Using SevenNet with SevenNet-l3i5, we calculated the minimum optical phonon frequency, Young's modulus and formation energy of 9 crystals that contain iridium, and the results are collected in the table.

```
crystal      structure  min. optical phonon at Γ (cm⁻¹)  Young's modulus (GPa)  formation energy (eV/atom)
CuIr              C2/m                            -26.0                     98                        0.42
Mn6CoIrN2        Fm-3m                            -65.3                     95                       -0.10
SrScIr4          F-43m                             78.3                    126                       -0.47
Co2Ir2Si3Ge         Pm                             79.2                    157                       -0.53
NiPd3Ir2Si3         Pm                             68.7                    126                       -0.62
PdPtIr2Si4          Pm                             33.6                     98                       -0.66
PtIr2RuSi4          Pm                             59.9                    158                       -0.67
Al4CoNi2Ir        Pmmm                            100.0                    154                       -0.73
Cs4PtIrF12       P-3m1                             25.3                     15                       -2.23
```

Among all entries, Al4CoNi2Ir shows the highest minimum optical phonon frequency (100.0 cm⁻¹) and Mn6CoIrN2 the lowest (-65.3 cm⁻¹). Crystals with a higher minimum optical phonon frequency mostly have a higher Young's modulus as well, though not without exceptions. For SrScIr4 (minimum optical phonon frequency 78.3 cm⁻¹, Young's modulus 126 GPa) and PtIr2RuSi4 (minimum optical phonon frequency 59.9 cm⁻¹, Young's modulus 158 GPa), the tendency fails: the higher minimum optical phonon frequency belongs to SrScIr4, yet its Young's modulus is lower. Negative entries in the phonon table denote imaginary frequencies, which indicate that the structure is not stable in this form.